Point defects in crystals that contain hydrogen: change in volume per atom and distance to the site's neighbours

This table covers 12 point defects in crystals that contain hydrogen. It shows the change in volume per atom and distance to the site's neighbours of each. The values were computed with PET-OMAD-S, using UPET 0.3.1.

| crystal | crystal structure | defect | change in volume (%) | mean distance to neighbours (Å) |
|---|---|---|---|---|
| NaGaH4 | Cmcm | Mg-doped, cell of 36 atoms | −5.1 | 2.18 |
| KHF2 | I4/mcm | Na-doped, cell of 32 atoms | −3.1 | 2.58 |
| CsH | rock salt | Rb-doped, cell of 54 atoms | −0.7 | 3.04 |
| SrCaH4 | P4/mmm | 12.5% O | −0.5 | 2.61 |
| CaNiGeH | P4/nmm | 12.5% Ga | 0.1 | 2.35 |
| BaAlSiH | P3m1 | Sn-doped, +0.5% biaxial strain in the (0001) plane, cell of 36 atoms | 0.6 | 1.97 |
| LuH2 | fluorite | Y-doped, cell of 24 atoms | 0.8 | 2.20 |
| ZnSiH6 | Imma | F-doped, cell of 32 atoms | 1.3 | 1.71 |
| LiH | rock salt | Mg-doped, cell of 54 atoms | 1.7 | 1.96 |
| CuH | wurtzite | Hg-doped, cell of 36 atoms | 2.7 | 2.16 |
| MoH | P4_2/mmc | 6.25% F | 2.7 | 2.13 |
| Na5H7Se4O18 | P-1 | S-doped, cell of 34 atoms | 5.7 | 1.37 |

Crystals with a larger change in volume per atom mostly have a smaller distance to the site's neighbours. This is a tendency, not a strict rule. Compare SrCaH4 with 12.5% O with Mg-doped NaGaH4. The change in volume per atom is larger for SrCaH4 with 12.5% O, at −0.5 % against −5.1 %. The distance to the site's neighbours of SrCaH4 with 12.5% O, 2.61 Å, is nevertheless larger than that of Mg-doped NaGaH4, 2.18 Å. The largest change in volume per atom belongs to S-doped Na5H7Se4O18, with 5.7 %. The smallest belongs to Mg-doped NaGaH4, with −5.1 %.